### Computed density, formation energy and volume per atom of selected crystals that contain scandium

Table contents: density, formation energy and volume per atom of 16 crystals that contain scandium, from PET-OMAD-S calculations performed with UPET.

<table>
<tr><th>crystal</th><th>structure</th><th>density (g/cm³)</th><th>formation energy (eV/atom)</th><th>volume per atom (Å³)</th></tr>
<tr><td>ScTaMo2</td><td>P2/m</td><td>10.3</td><td>0.0896</td><td>16.78</td></tr>
<tr><td>ScVGe2</td><td>Pmn2_1</td><td>6.2</td><td>−0.5171</td><td>16.11</td></tr>
<tr><td>YSc4In2N7</td><td>R3m</td><td>5.9</td><td>−1.3871</td><td>11.98</td></tr>
<tr><td>ScGe2Sb3Te4Se4</td><td>Cm</td><td>5.9</td><td>−0.2851</td><td>27.95</td></tr>
<tr><td>ScGaN2</td><td>Fd-3m</td><td>5.8</td><td>−1.1084</td><td>10.29</td></tr>
<tr><td>ScGaN2</td><td>Pmmn</td><td>5.7</td><td>−1.1132</td><td>10.32</td></tr>
<tr><td>YSc3Al3In2N9</td><td>P31m</td><td>5.6</td><td>−1.2332</td><td>10.83</td></tr>
<tr><td>Sc3AlGa2N6</td><td>C2/m</td><td>5.3</td><td>−1.2971</td><td>10.09</td></tr>
<tr><td>Sc4Se3N</td><td>Pm-3m</td><td>5.1</td><td>−1.4742</td><td>17.62</td></tr>
<tr><td>Sc2InC</td><td>P6_3/mmc</td><td>5.0</td><td>−0.5990</td><td>18.06</td></tr>
<tr><td>YSc2AlN4</td><td>I-4m2</td><td>4.7</td><td>−1.6553</td><td>11.45</td></tr>
<tr><td>Sc2Al3GaN6</td><td>Cm</td><td>4.7</td><td>−1.3295</td><td>9.55</td></tr>
<tr><td>ScAl2BN4</td><td>P3m1</td><td>3.4</td><td>−1.1684</td><td>10.25</td></tr>
<tr><td>ScAl3N4</td><td>P3m1</td><td>3.3</td><td>−1.4996</td><td>11.35</td></tr>
<tr><td>MgSc4ZnS8</td><td>F-43m</td><td>3.0</td><td>−1.7381</td><td>20.62</td></tr>
<tr><td>K2ScTlCl6</td><td>P4/mmm</td><td>2.8</td><td>−1.6856</td><td>31.70</td></tr>
</table>

The formation energy of ScTaMo2, 0.0896 eV/atom, is the maximum of the set. The minimum, −1.7381 eV/atom, belongs to MgSc4ZnS8. A higher density is mostly accompanied by a higher formation energy. Compared with Sc2InC, YSc4In2N7 has a higher density (5.9 g/cm³ against 5.0 g/cm³), while its formation energy is lower (−1.3871 eV/atom against −0.5990 eV/atom). A second exception is Sc4Se3N against ScAl2BN4: the density of Sc4Se3N is higher (5.1 g/cm³ against 3.4 g/cm³), yet its formation energy is lower (−1.4742 eV/atom against −1.1684 eV/atom). The formation energy averages −1.3266 eV/atom over the 10 entries that contain nitrogen and −0.7892 eV/atom over all other entries.